### Results for crystals of space group R3m: mean nearest-neighbour distance and minimum direct gap

For 13 crystals of space group R3m, I calculated the mean nearest-neighbour distance and minimum direct gap with PBE+D3 in CP2K, and the results are in the table below.

| crystal | mean nearest-neighbour distance (Å) | minimum direct gap (eV) |
|---|---|---|
| MgZn3HgTe5 | 2.689 | 0.5 |
| GaAlSb2 | 2.685 | 0.2 |
| In2SeS | 2.610 | 0.4 |
| Ga2TeSe | 2.523 | 0.4 |
| Al2SbP | 2.454 | 0.4 |
| AlGa6As4P3 | 2.415 | 0.8 |
| Al2AsP | 2.399 | 2.2 |
| Al5B2As5P2 | 2.277 | 0.5 |
| In2O3 | 2.153 | 0.7 |
| LaCuNCl | 2.054 | 2.3 |
| Mg3Zn4O7 | 1.999 | 1.1 |
| MgZnO2 | 1.993 | 1.6 |
| AlBN2 | 1.647 | 4.0 |

In terms of mean nearest-neighbour distance, the range runs from 1.647 Å for AlBN2 up to 2.689 Å for MgZn3HgTe5. There is a tendency for a larger mean nearest-neighbour distance to come with a smaller minimum direct gap.

MgZn3HgTe5 and Ga2TeSe go the other way. The mean nearest-neighbour distance is 2.689 Å for MgZn3HgTe5 and 2.523 Å for Ga2TeSe, so larger for MgZn3HgTe5, but the minimum direct gap of MgZn3HgTe5 is larger, 0.5 eV against 0.4 eV. Likewise, AlGa6As4P3 has a larger mean nearest-neighbour distance than Al5B2As5P2, 2.415 Å against 2.277 Å, but a larger minimum direct gap, 0.8 eV against 0.5 eV.